Calculated electron affinity, mean nearest-neighbour distance and minimum direct gap of films that contain oxygen

Calculated values of the electron affinity, mean nearest-neighbour distance and minimum direct gap follow for 11 films that contain oxygen. The method is PBE, and the program is CP2K.

```
crystal      crystal structure                   film  electron affinity (eV)  mean nearest-neighbour distance (Å)  minimum direct gap (eV)
HfO2(001)             I4_1/amd                  5.2 Å                    1.90                                2.052                     4.15
TiO2(110)             P4_2/mnm                  6.5 Å                    5.27                                1.863                     2.29
In2O3(0001)               R-3c                 12.1 Å                    5.28                                2.124                     1.11
GeO2(0001)              P3_221                 11.4 Å                    4.97                                1.759                     3.63
CeO2(111)             fluorite                  6.2 Å                    4.51                                2.345                     1.76
SnSiO4(010)               Cmmm                  9.7 Å                    6.25                                1.868                     1.03
ScTaO4(001)               P2/c                  5.2 Å                    3.84                                1.893                     3.07
Nb2O5(010)                Pmmn                  6.4 Å                    3.93                                1.870                     2.78
ZrHfO4(001)                  –  7 Å, O at the surface                    2.25                                2.012                     3.69
CaWO4(001)              I4_1/a                 11.5 Å                    3.56                                1.897                     4.09
SiGeO4(010)           P2_12_12                  9.4 Å                    4.43                                1.735                     2.99
```

Highest value of electron affinity: SnSiO4(010), 6.25 eV. Lowest value: HfO2(001), 1.90 eV. In most cases, a crystal whose electron affinity is larger has a smaller minimum direct gap. Compare GeO2(0001) with Nb2O5(010): the electron affinity is 4.97 eV and 3.93 eV, so GeO2(0001) has the larger electron affinity. The minimum direct gap of GeO2(0001) (3.63 eV) is nevertheless larger than that of Nb2O5(010) (2.78 eV).